r2SCANh calculations in VASP 6.6.1 give the band gaps of the 16 crystals that contain strontium listed here. These calculations use structures previously relaxed with PBEsol. The formula alone fixes the mean atomic mass, so it is not a result of the calculations.

| crystal | mean atomic mass (u) | band gap (eV) |
|---|---|---|
| SrTiO3 (P4mm) | 37 | 3.08 |
| Sr2SeSO6 (Pm) | 38 | 5.01 |
| Sr2ZrTiO6 (I4/m) | 41 | 3.99 |
| BaSrTi2O6 (R3m) | 42 | 3.35 |
| SrMgHfTiO6 (Pmm2) | 43 | 3.99 |
| Sr2BBrN2 (R-3m) | 49 | 3.57 |
| Sr2ZrHfO6 (Fm-3m) | 54 | 4.95 |
| BaSrHfTiO6 (F-43m) | 55 | 3.79 |
| BaSrHfTiO6 (I-4) | 55 | 3.87 |
| BaSrTiPbO6 (Cm) | 58 | 2.89 |
| SrMgHfPbO6 (Pmm2) | 59 | 2.55 |
| Sr2HfPbO6 (P4/m) | 66 | 2.73 |
| Sr4SeS3 (Pm-3m) | 66 | 3.34 |
| Sr2SeS (P4/mmm) | 72 | 3.25 |
| Sr2TiI2N2 (I4/mmm) | 72 | 0.98 |
| SrCd2As2 (P-3m1) | 92 | 1.24 |

Mean atomic mass and band gap tend to move in opposite directions, a higher mean atomic mass mostly paired with a smaller band gap. Compare Sr2ZrHfO6 with SrTiO3: mean atomic mass 54 u against 37 u, band gap 4.95 eV against 3.08 eV. The mean atomic mass of Sr2ZrHfO6 is higher, and still its band gap is larger. The mean band gap is 3.65 eV among the 11 crystals that contain oxygen and 2.48 eV among the rest.